**Results for sheets that contain selenium: interlayer binding energy, band gap and electron affinity**

For 8 sheets that contain selenium, the interlayer binding energy, band gap and electron affinity were calculated with PBE+D3(BJ), using VASP. The values are collected below.

```
crystal                           form  binding energy of the two layers (J/m²)  band gap (eV)  electron affinity (eV)
Sb2Se3   parallel, Se over a deeper Se                                    0.409           0.27                    4.90
HfSe2             parallel, Se over Hf                                    0.361           0.37                    5.08
SnSe2          turned 180°, Se over Se                                    0.196           0.61                    5.32
HfSeS               parallel, S over S                                    0.391           0.64                    5.06
Y2Te2Se           parallel, Te over Te                                    0.259           0.67                    4.99
Bi2Se3         turned 180°, Se over Se                                    0.216           0.70                    5.00
MoSe2    turned 180°, Se over a hollow                                    0.486           1.18                    3.89
WSe2     turned 180°, Se over a hollow                                    0.504           1.37                    3.59
```

Of the crystals in the table, SnSe2 has the largest electron affinity, 5.32 eV, and WSe2 the smallest, 3.59 eV. Crystals with a higher interlayer binding energy mostly have a smaller electron affinity, though not in every case. Compare HfSe2 and Bi2Se3: the interlayer binding energy is 0.361 J/m² for HfSe2 and 0.216 J/m² for Bi2Se3, while the electron affinity is 5.08 eV and 5.00 eV. So here the higher interlayer binding energy goes with the larger electron affinity.